Band gap and effective hole mass of crystals that contain lead

For 11 crystals that contain lead I have put together the band gap and effective hole mass below. None of these numbers are measured. They come from PBEsol calculations run in VASP 6.6.1.

```
crystal         structure  band gap (eV)  hole mass (mₑ)
HgPb2Te2S            P3m1           0.54             0.2
SiPbS4                I-4           0.85             0.6
BaMo2PbO8             I-4           3.12             2.5
CaTi3Pb2O9           P4mm           1.78             0.7
Cs4Pb4BrCl11           Pm           3.10             2.3
MgPb2TeSe2          P-3m1           0.35             0.2
Pb2CBr2O3          P4/mbm           2.70             0.8
Li2SiPbO4          P3_121           2.98             1.1
CsRbPb2IBr2Cl3       Pmm2           1.56             0.2
ZnPbSe2             P-4m2           0.36             0.4
Ba2SnPbO6            I4/m           0.37             1.4
```

On the whole, the band gap goes up with the effective hole mass: where the effective hole mass is larger, the band gap is mostly larger too. Compare Ba2SnPbO6 with CaTi3Pb2O9: the effective hole mass is 1.4 mₑ for Ba2SnPbO6 and 0.7 mₑ for CaTi3Pb2O9, so Ba2SnPbO6 has the larger effective hole mass. Even so, its band gap of 0.37 eV is smaller than the 1.78 eV of CaTi3Pb2O9.